Calculated formation energy, density and volume per atom for crystals that contain vanadium

The table lists formation energy, density and volume per atom for 8 crystals that contain vanadium. All values were calculated with SevenNet-l3i5 in SevenNet 0.13.0.

```
crystal	structure	formation energy (eV/atom)	density (g/cm³)	volume per atom (Å³)
HfVNi2	P4/mmm	-0.27	10.158	14.17
Hf2Nb2VC5	R3m	-0.69	9.532	11.39
VPtSi	half-Heusler	-0.46	9.224	16.45
VW2Si6	Fmmm	-0.38	8.092	13.39
TiV3Co3PdSi4	Pm	-0.64	6.411	12.87
TiVSi3Ge	C2	-0.47	5.127	13.80
VSi2	Fddd	-0.50	4.652	12.74
VSi3	Pm-3n	-0.15	4.079	13.76
```

16.45 Å³ for VPtSi is the largest volume per atom listed. The smallest is 11.39 Å³, for Hf2Nb2VC5. As a rule, where the volume per atom is larger, the formation energy is higher too. VPtSi and VSi3 go against this. VPtSi has the larger volume per atom (16.45 Å³ against 13.76 Å³), yet its formation energy is lower: -0.46 eV/atom against -0.15 eV/atom.